The mean nearest-neighbour distance and work function of films with (001) faces

The following table gathers calculated mean nearest-neighbour distance and work function for 7 films with (001) faces. The calculations were performed in GPAW at the PBEsol level.

```
crystal      crystal structure                    film  mean nearest-neighbour distance (Å)  work function (eV)
GeO2(001)             I4_1/amd                   9.1 Å                                 1.89                 6.7
Si(001)               I4_1/amd                  12.4 Å                                 2.45                 4.6
CuAuSn(001)             I4/mmm                  12.8 Å                                 2.71                 4.6
Ag(001)                    fcc                   8.1 Å                                 2.84                 4.4
Sn(001)               I4_1/amd                  11.1 Å                                 2.96                 4.1
CdSn2(001)                   –  8 Å, Sn at the surface                                 3.06                 4.1
NaTl(001)                Fd-3m                   5.6 Å                                 3.24                 2.9
```

The extremes of work function are found in GeO2(001) (6.7 eV) and NaTl(001) (2.9 eV). The mean nearest-neighbour distance and the work function broadly move in opposite directions: where the one is larger, the other is usually smaller.